# Volume per atom and density of crystals that contain sulfur

The table below lists the volume per atom and density of 11 crystals that contain sulfur, calculated with RPBE in VASP. The mean atomic mass in the table is not a result of the calculations but follows directly from the formula.

| crystal | structure | volume per atom (Å³) | density (g/cm³) | mean atomic mass (u) |
|---|---|---|---|---|
| PbS | P4/nmm | 28.1 | 7.067 | 120 |
| PbS | rock salt | 28.1 | 7.069 | 120 |
| CdS | wurtzite | 27.2 | 4.405 | 72 |
| EuS | rock salt | 26.1 | 5.847 | 92 |
| LaS | rock salt | 26.0 | 5.462 | 85 |
| PbS | CsCl type | 25.3 | 7.842 | 120 |
| CdS | rock salt | 21.6 | 5.548 | 72 |
| ZnS | wurtzite | 21.1 | 3.827 | 49 |
| MgS | rock salt | 18.3 | 2.556 | 28 |
| ZrSiS | P4/nmm | 17.5 | 4.796 | 50 |
| Li2S | antifluorite | 16.0 | 1.586 | 15 |

A larger volume per atom mostly goes together with a higher mean atomic mass in this table. An exception is found for CdS (wurtzite) and PbS (CsCl type): CdS (wurtzite) has the larger volume per atom of the two (27.2 Å³ against 25.3 Å³), yet its mean atomic mass is lower (72 u against 120 u). When only the 3 crystals that contain lead are considered, the mean volume per atom is 27.2 Å³. The rest average 21.7 Å³.